This table covers 16 films with (100) faces that contain ruthenium. Their density of states near the Fermi level, mean nearest-neighbour distance and surface energy were calculated with r2SCAN using the unnamed plane-wave code.

| crystal | crystal structure | film | DOS within 0.2 eV of the Fermi level (states/eV per atom) | mean nearest-neighbour distance (Å) | surface energy (J/m²) |
|---|---|---|---|---|---|
| CaRuO3(100) | Pnma | 11.1 Å | 0.20 | 2.0160 | 1.4 |
| RuSn2(100) | I4/mcm | 6.4 Å | 0.30 | 2.6463 | 0.9 |
| NiRuSiSn(100) | Pmn2_1 | 7.4 Å | 0.44 | 2.3325 | 1.8 |
| Al5Cu3Ru2(100) | C2/m | 6.1 Å | 0.45 | 2.4611 | 2.2 |
| Sc3RuC4(100) | Immm | 8.2 Å | 0.53 | 1.8514 | 2.3 |
| Zn3Ru(100) | I4/mmm | 7.4 Å | 0.58 | 2.5377 | 1.8 |
| Al4CuRu(100) | I422 | 5.9 Å | 0.60 | 2.4563 | 1.8 |
| LuRu2Si2(100) | I4/mmm | 8.3 Å | 0.60 | 2.4797 | 2.4 |
| ThRu2Ge2(100) | I4/mmm | 8.5 Å | 0.64 | 2.5494 | 1.9 |
| SrRu2As2(100) | I4/mmm | 8.3 Å | 0.75 | 2.5730 | 1.5 |
| LaRu2As2(100) | I4/mmm | 6.3 Å | 0.84 | 2.5517 | 1.6 |
| RuWN(100) | P4/nmm | 5.6 Å | 0.87 | 2.0446 | 2.4 |
| V2CoRuGe2(100) | Pmn2_1 | 9.4 Å | 0.88 | 2.3382 | 1.9 |
| Ru2Si(100) | Pnma | 5.2 Å | 0.94 | 2.4293 | 2.5 |
| IrRu2(100) | Immm | 5.4 Å | 1.16 | 2.5349 | 3.1 |
| PtRu3(100) | Imm2 | 6.8 Å | 1.20 | 2.5671 | 3.0 |

Between CaRuO3(100), at 0.20 states/eV per atom, and PtRu3(100), at 1.20 states/eV per atom, lie all other densities of states near the Fermi level of the table. In most cases, a crystal whose surface energy is higher also has a higher density of states near the Fermi level. Against the trend, Al5Cu3Ru2(100) combines a higher surface energy than SrRu2As2(100) (2.2 J/m² versus 1.5 J/m²) with a lower density of states near the Fermi level (0.45 states/eV per atom versus 0.75 states/eV per atom). A further exception is Sc3RuC4(100): its surface energy of 2.3 J/m² is higher than the 1.6 J/m² of LaRu2As2(100), yet its density of states near the Fermi level of 0.53 states/eV per atom is lower than that of LaRu2As2(100) (0.84 states/eV per atom).